### Films that contain zinc: surface energy, band gap and mean nearest-neighbour distance

The surface energy, band gap and mean nearest-neighbour distance shown here for 6 films that contain zinc come from PBEsol calculations run in CP2K.

```
crystal       crystal structure    film  surface energy (J/m²)  band gap (eV)  mean nearest-neighbour distance (Å)
Zn2PdPt(010)               Cmcm   8.1 Å                   1.76            0.0                                 2.60
ZnCdO2(010)              Pmc2_1  18.0 Å                   0.85            0.3                                 2.02
ZnO(110)               P4_2/mnm   9.8 Å                   1.02            1.1                                 1.91
ZnGeN2(100)              Pna2_1  10.8 Å                   1.72            1.0                                 1.87
ZnMoO4(110)                P2/c  10.8 Å                   0.68            2.2                                 1.83
ZnSiN2(100)              Pna2_1  10.5 Å                   2.05            2.1                                 1.77
```

With 2.2 eV, ZnMoO4(110) has the largest band gap listed, while Zn2PdPt(010) has the smallest at 0.0 eV. In most cases, the crystals whose band gap is larger have a smaller mean nearest-neighbour distance. ZnO(110) and ZnGeN2(100) go against this tendency. The band gap of ZnO(110) is larger (1.1 eV against 1.0 eV), but its mean nearest-neighbour distance is larger (1.91 Å against 1.87 Å).